For 11 crystals of space group Fm-3m, the shear modulus and longitudinal speed of sound listed in the table are results of calculations carried out with the unnamed plane-wave code at the PBEsol level.

| crystal | shear modulus (GPa) | longitudinal speed of sound (km/s) |
|---|---|---|
| Cs2SnF6 | 5.7 | 2.24 |
| Cs2SnCl6 | 6.0 | 2.30 |
| Cs2SnBr6 | 6.2 | 2.06 |
| K2SeBr6 | 7.3 | 2.55 |
| Ca6SiGeN2 | 41.3 | 6.37 |
| Sc6Al2O | 53.0 | 6.78 |
| Cu7Pd | 64.2 | 5.17 |
| Ba2TaAsO6 | 76.0 | 5.85 |
| Ni7Ru | 107.7 | 6.22 |
| Ba2TiMoO6 | 108.2 | 7.01 |
| Ba2TiSiO6 | 124.7 | 7.48 |

The data suggest that the shear modulus is generally higher in crystals whose longitudinal speed of sound is higher. One pair that goes against it is Ca6SiGeN2 and Cu7Pd. Although Ca6SiGeN2 has the higher longitudinal speed of sound, 6.37 km/s compared with 5.17 km/s, its shear modulus of 41.3 GPa is lower than the 64.2 GPa of Cu7Pd. Of the crystals in the table, Ba2TiSiO6 has the highest shear modulus, at 124.7 GPa, while Cs2SnF6 has the lowest, at 5.7 GPa.

Whether all of these crystals can be made is not something calculations of this kind can settle, and some of them exist only on paper.